I used GPAW with r2SCAN to calculate the ionisation energy and minimum direct gap of 7 films that contain silicon, and the table lists the results.

<table>
<tr><th>crystal</th><th>crystal structure</th><th>film</th><th>ionisation energy (eV)</th><th>minimum direct gap (eV)</th></tr>
<tr><td>SiO2(100)</td><td>P4_12_12</td><td>10.1 Å</td><td>7.0</td><td>3.1</td></tr>
<tr><td>SiGe(100)</td><td>Ama2</td><td>3.9 Å, H-capped</td><td>5.2</td><td>2.4</td></tr>
<tr><td>Si5Ge(100)</td><td>Imm2</td><td>3.9 Å, H-capped</td><td>5.2</td><td>2.3</td></tr>
<tr><td>SiGe5(100)</td><td>I-4m2</td><td>4.0 Å, H-capped</td><td>5.1</td><td>2.3</td></tr>
<tr><td>Si5Sn(11-20)</td><td>P3m1</td><td>6.0 Å, H-capped</td><td>5.0</td><td>1.7</td></tr>
<tr><td>SiGe2(101)</td><td>I4_1/amd</td><td>11.6 Å, H-capped</td><td>4.6</td><td>1.3</td></tr>
<tr><td>MgSiN2(11-20)</td><td>R-3m</td><td>4.2 Å</td><td>4.1</td><td>0.9</td></tr>
</table>

A higher ionisation energy usually goes together with a larger minimum direct gap in this table.